## Crystals that contain aluminium: formation energy, minimum direct gap and volume per atom

The formation energy, minimum direct gap and volume per atom of 12 crystals that contain aluminium were obtained from LDA calculations run in CP2K, and the results are tabulated here. These calculations did not establish that all of the crystals can be made. Some of them have been described only on paper.

\begin{tabular}{lrrrr}
\hline
crystal & structure & formation energy (eV/atom) & minimum direct gap (eV) & volume per atom (Å³) \\
\hline
ScAlO3 & Cm & -3.5140 & 3.12 & 10.366 \\
YSc2Al2N5 & R-3m & -1.9205 & 1.26 & 10.362 \\
YScAlN3 & Imm2 & -1.8643 & 0.92 & 11.154 \\
Al2GaN3 & I-4m2 & -1.4436 & 3.47 & 10.512 \\
AlB5N6 & Amm2 & -1.3052 & 2.93 & 9.571 \\
Al2GaInN4 & P-42m & -1.0827 & 2.09 & 11.587 \\
Al2NCl & Pmn2\_1 & -1.0742 & 0.82 & 16.134 \\
Al2AsP & P3m1 & -0.5546 & 1.94 & 21.137 \\
AlGaIn2P4 & Pmm2 & -0.3572 & 1.25 & 22.242 \\
AlGa2In2P5 & R3m & -0.3534 & 0.82 & 21.795 \\
AlIn2Sb2P & I-4m2 & -0.1484 & 0.25 & 28.811 \\
AlIn3Sb4 & P-43m & -0.1290 & 0.20 & 32.289 \\
\hline
\end{tabular}

Where the minimum direct gap was larger, the volume per atom was usually smaller. The tendency did not hold for Al2AsP and YScAlN3. Al2AsP had a minimum direct gap of 1.94 eV and a volume per atom of 21.137 Å³, while YScAlN3 had 0.92 eV and 11.154 Å³, so the larger minimum direct gap came with the larger volume per atom.

For YSc2Al2N5 the minimum direct gap was 1.26 eV and the volume per atom 10.362 Å³. For AlGaIn2P4 the minimum direct gap was almost the same, 1.25 eV, while the volume per atom was clearly different, 22.242 Å³. Averaged over the 5 crystals that contain indium, the minimum direct gap was 0.92 eV. For the rest it was 2.07 eV. The calculated minimum direct gap was largest for Al2GaN3 (3.47 eV) and smallest for AlIn3Sb4 (0.20 eV).